Take 7 crystals that contain selenium. Their maximum zone-centre phonon frequency without LO shift, band gap and volume per atom, as listed below, were obtained from r2SCAN+rVV10 calculations in VASP 6.6.1. The mean atomic mass is not a calculated result. It follows directly from the formula.

```json
[
  {"crystal": "PtSe2", "structure": "CdI2 type", "max. phonon at Γ, no LO shift (cm⁻¹)": 227.2, "mean atomic mass (u)": 118, "band gap (eV)": 0.000, "volume per atom (Å³)": 21.3},
  {"crystal": "NbSe2", "structure": "R-3m", "max. phonon at Γ, no LO shift (cm⁻¹)": 309.2, "mean atomic mass (u)": 84, "band gap (eV)": 0.000, "volume per atom (Å³)": 22.6},
  {"crystal": "ZrHfSe2S2", "structure": "P-3m1", "max. phonon at Γ, no LO shift (cm⁻¹)": 333.3, "mean atomic mass (u)": 82, "band gap (eV)": 0.574, "volume per atom (Å³)": 24.0},
  {"crystal": "SnSeS", "structure": "P3m1", "max. phonon at Γ, no LO shift (cm⁻¹)": 318.1, "mean atomic mass (u)": 77, "band gap (eV)": 1.204, "volume per atom (Å³)": 24.6},
  {"crystal": "Ga2SeS", "structure": "P-6m2", "max. phonon at Γ, no LO shift (cm⁻¹)": 352.2, "mean atomic mass (u)": 63, "band gap (eV)": 1.632, "volume per atom (Å³)": 23.1},
  {"crystal": "MgSe", "structure": "rock salt", "max. phonon at Γ, no LO shift (cm⁻¹)": 190.1, "mean atomic mass (u)": 52, "band gap (eV)": 2.437, "volume per atom (Å³)": 20.2},
  {"crystal": "Al4Se3S", "structure": "P3m1", "max. phonon at Γ, no LO shift (cm⁻¹)": 474.4, "mean atomic mass (u)": 47, "band gap (eV)": 1.480, "volume per atom (Å³)": 24.2}
]
```

Now compare the band gap with the mean atomic mass. Crystals whose band gap is larger mostly have a lower mean atomic mass. This is a tendency, not a strict rule. Ga2SeS and Al4Se3S break the pattern. The band gap of Ga2SeS is larger: 1.632 eV against 1.480 eV. But its mean atomic mass is higher: 63 u against 47 u.